# Computed values of band gap, elastic constant C11, Debye temperature and elastic constant C44 for crystals of space group Pm-3m that contain sulfur

The table below lists the band gap, elastic constant C11, Debye temperature and elastic constant C44 of 7 crystals of space group Pm-3m that contain sulfur. All values were calculated with PBE using VASP. Band gaps calculated with PBE are usually smaller than measured ones.

```
crystal	band gap (eV)	C11 (GPa)	elastic Debye temperature (K)	C44 (GPa)
Mg4Se3S	1.880	120.5	412.7	45.0
Na8SeS3	2.303	51.1	331.0	16.7
Zn4Se3S	0.000	116.4	303.6	36.9
Sn4Se3S	0.000	124.4	247.5	18.1
K8SeS3	2.242	32.8	223.5	8.2
Ba4Se3S	2.064	82.2	215.8	16.3
Pb4Se3S	0.324	114.5	200.4	17.4
```

As a rule, though not without exceptions, the crystals with the larger band gaps are those with the lower elastic constants C11. Comparison of Mg4Se3S with Zn4Se3S shows a departure from this pattern. The band gap of Mg4Se3S is larger (1.880 eV compared with 0.000 eV), whereas its elastic constant C11 is higher (120.5 GPa compared with 116.4 GPa).